Calculated mean nearest-neighbour distance and density for crystals that contain tantalum

This report covers 8 crystals that contain tantalum. Their mean nearest-neighbour distance and density were obtained from PET-OMAD-S calculations carried out with UPET. The mean atomic mass is not a calculated property here. It is taken straight from the composition given by the formula. A word of caution: whether each of these crystals can be made is not something these calculations show. Some exist only on paper.

```
crystal     structure  mean atomic mass (u)  mean nearest-neighbour distance (Å)  density (g/cm³)
Ta2O5            C2/c                 63.13                               1.9016             8.76
K2TaPO6         Fm-3m                 38.61                               1.9503             6.12
Ta2NbWO8         C2/m                 63.89                               1.9972             9.23
HfTaN2           Imm2                 96.86                               2.2270            14.46
Zr2Ta2SiC3        R3m                 76.06                               2.2869             9.52
TaNb3Ni8         P3m1                 77.43                               2.4741            10.27
TaNbRe2Si8        P-1                 72.58                               2.6156             8.89
TaP2           I4/mmm                 80.97                               2.6355             9.62
```

Most crystals with a larger mean nearest-neighbour distance also show a higher mean atomic mass, but this holds as a tendency rather than a rule. Compare TaNbRe2Si8 with HfTaN2. Although TaNbRe2Si8 has a larger mean nearest-neighbour distance (2.6156 Å versus 2.2270 Å), its mean atomic mass is lower (72.58 u versus 96.86 u). Sorted from the largest mean nearest-neighbour distance to the smallest mean nearest-neighbour distance, the list starts with TaP2 at 2.6355 Å and ends with Ta2O5 at 1.9016 Å.